PBE calculations in CP2K gave the lattice parameter c and mean nearest-neighbour distance listed here for 8 crystals of space group P2/m that contain phosphorus.

| crystal | c (Å) | mean nearest-neighbour distance (Å) |
|---|---|---|
| LuScBiP | 7.3205 | 2.81 |
| SnPbP2 | 7.3012 | 2.46 |
| AlSbP2Cl2 | 7.2903 | 2.41 |
| Y4PClO4 | 6.7244 | 2.38 |
| Nb2PNO | 6.3025 | 2.18 |
| CaZn2AsP | 6.2327 | 2.55 |
| V2PNO | 6.0613 | 2.05 |
| AlSbP2F2 | 5.8007 | 2.07 |

In mean nearest-neighbour distance, the table spanned 2.05 Å (V2PNO) to 2.81 Å (LuScBiP). In most pairs of crystals, the one with the larger mean nearest-neighbour distance also had the larger lattice parameter c. Against this tendency, CaZn2AsP had a larger mean nearest-neighbour distance than AlSbP2Cl2 (2.55 Å and 2.41 Å) but a smaller lattice parameter c (6.2327 Å and 7.2903 Å).